Using VASP, we computed the Poisson's ratio, maximum zone-centre phonon frequency without LO shift and density of 8 crystals that contain gallium at the r2SCAN level. The results are listed in the table.

```
crystal      structure  Poisson's ratio  max. phonon at Γ, no LO shift (cm⁻¹)  density (g/cm³)
Sc2GaN3         I4/mmm           0.2168                                   674            5.121
Y2ScGaN4          P2/m           0.2661                                   631            5.727
Al2GaP3           P3m1           0.2500                                   452            2.937
AlGa4As5           I-4           0.2362                                   352            4.960
GaSb              R-3m           0.2416                                   246            5.458
SrTiGaIr         F-43m           0.4645                                   217            9.137
GaInSb2            R3m           0.2640                                   208            5.541
Ga2Pd     antifluorite           0.4297                                   178            7.868
```

Among the crystals considered, SrTiGaIr has the highest Poisson's ratio (0.4645), whereas Sc2GaN3 has the lowest Poisson's ratio (0.2168). A higher density is, for most of the crystals, accompanied by a higher Poisson's ratio. Comparing Sc2GaN3 and Al2GaP3 shows a deviation from this behaviour, since Sc2GaN3 combines a higher density (5.121 g/cm³ against 2.937 g/cm³) with a Poisson's ratio that is lower (0.2168 against 0.2500).